### Calculated refractive index, volume per atom, shear modulus and longitudinal speed of sound of crystals that contain arsenic

I used the unnamed code with PBEsol to calculate the refractive index, volume per atom, shear modulus and longitudinal speed of sound for 12 crystals that contain arsenic. The table gives the values I obtained.

```
crystal      structure  long-wavelength refractive index  volume per atom (Å³)  shear modulus (GPa)  longitudinal speed of sound (km/s)
ZrTiCo2As2       P-4m2                              4.32                15.105                   93                               6.305
Al2Ga4As3P3         P1                              3.29                21.443                   46                               5.749
Al2GaAsP2           Cm                              3.09                21.121                   45                               6.438
Al3Ga3As4P2         P1                              3.26                21.898                   44                               5.705
Al5GaAs3P3        P3m1                              3.06                21.572                   43                               6.378
Al5As4P           Imm2                              3.04                22.337                   41                               6.112
Al4GaAs5           I-4                              3.19                22.811                   40                               5.581
Al3As2P         Cmc2_1                              3.03                21.999                   40                               6.291
BaBiAsO6          P312                              2.05                15.400                   38                               4.796
Al3In2AsP4         R3m                              3.09                22.814                   38                               5.826
Ga3AsP2O12          C2                              1.70                13.249                   25                               4.299
Sc3AgAs2Se2      P-4m2                              2.87                26.999                    6                               3.915
```

When I compared the refractive index with the shear modulus, a higher refractive index was most of the time linked to a higher shear modulus. An example that breaks the pattern is Al4GaAs5 compared with Al5GaAs3P3. Its refractive index (3.19) is higher than that of Al5GaAs3P3 (3.06), and still its shear modulus (40 GPa) is lower than the 43 GPa of Al5GaAs3P3. The refractive index ranges from 1.70 for Ga3AsP2O12 to 4.32 for ZrTiCo2As2.